This table covers 15 films with (11-20) faces. The columns give ionisation energy and minimum direct gap, calculated with PBE+D4 using CP2K. All structures come from an earlier relaxation with PBE.

| crystal | crystal structure | film | ionisation energy (eV) | minimum direct gap (eV) |
|---|---|---|---|---|
| Sb(11-20) | R-3m | 6.6 Å | 4.8 | 0.4 |
| TeO3(11-20) | R-3c | 7.6 Å | 8.6 | 0.3 |
| NaAuTe(11-20) | P6_3/mmc | 9.4 Å | 5.1 | 2.0 |
| BaCd2Sb2(11-20) | P-3m1 | 4.9 Å | 4.1 | 1.2 |
| AlGa2As3(11-20) | P3m1 | 4.1 Å | 5.2 | 1.8 |
| AlGa3SbAs3(11-20) | P3m1 | 8.3 Å | 4.9 | 1.4 |
| In2AsP(11-20) | R3m | 4.3 Å | 5.2 | 1.8 |
| Al2CS(11-20) | R-3m | 9.6 Å | 4.8 | 0.5 |
| ZnHgTeSe(11-20) | R3m | 4.4 Å | 5.3 | 1.8 |
| SrMg2Bi2(11-20) | P-3m1 | 4.8 Å | 4.6 | 1.4 |
| AlGaPN(11-20) | R3m | 3.5 Å | 4.9 | 0.9 |
| LuAlO3(11-20) | R3c | 5.2 Å | 6.0 | 3.3 |
| Ga2SbP(11-20) | R3m | 6.2 Å | 4.9 | 0.4 |
| BaMg2P2(11-20) | P-3m1 | 8.8 Å | 4.2 | 1.5 |
| Al5As3P2(11-20) | R3m | 6.0 Å | 5.3 | 0.4 |

In these data, the minimum direct gap does not follow the ionisation energy in any clear way. Of all entries, TeO3(11-20) has the highest ionisation energy (8.6 eV). BaCd2Sb2(11-20) has the lowest (4.1 eV).